Distance to the site's neighbours and maximum gap near the Fermi level of point defects in crystals that contain potassium

For 11 point defects in crystals that contain potassium, distance to the site's neighbours and maximum gap near the Fermi level were calculated with r2SCAN in VASP, and the table gives the results.

| crystal | crystal structure | defect | mean distance to neighbours (Å) | max. gap near the Fermi level (eV) |
|---|---|---|---|---|
| Rb2KAu3Sb2 | R-3m | Sr-doped, cell of 32 atoms | 4.0215 | 0.5 |
| K2SnAs2 | Ibam | Bi-doped, cell of 30 atoms | 2.8014 | 0.6 |
| KFeSe2 | C2/c | Mn-doped, cell of 32 atoms | 2.3767 | 0.7 |
| K2PtC2 | P-3m1 | Cu-doped, cell of 30 atoms | 1.8872 | 0.8 |
| K4HgP2 | R-3m | Sr-doped, cell of 28 atoms | 3.6238 | 1.2 |
| KPTeH2O3 | Cm | As-doped, cell of 32 atoms | 1.7371 | 2.5 |
| K2CaC2O6 | R-3m | 25% Sr | 2.7361 | 2.5 |
| KLaSiS4 | P2_1/m | Y-doped, cell of 28 atoms | 2.8093 | 3.1 |
| KBrO3 | R3m | 25% Ba | 2.9379 | 3.4 |
| KCl | CsCl type | O-doped, cell of 32 atoms | 3.1582 | 4.4 |
| KMgF3 | cubic perovskite | 12.5% Cu | 2.0134 | 5.1 |

In these data, maximum gap near the Fermi level does not follow distance to the site's neighbours in any clear way. With distance to the site's neighbours 2.8014 Å for Bi-doped K2SnAs2 and 2.8093 Å for Y-doped KLaSiS4, the two are close, yet their maximum gaps near the Fermi level differ clearly: 0.6 eV against 3.1 eV.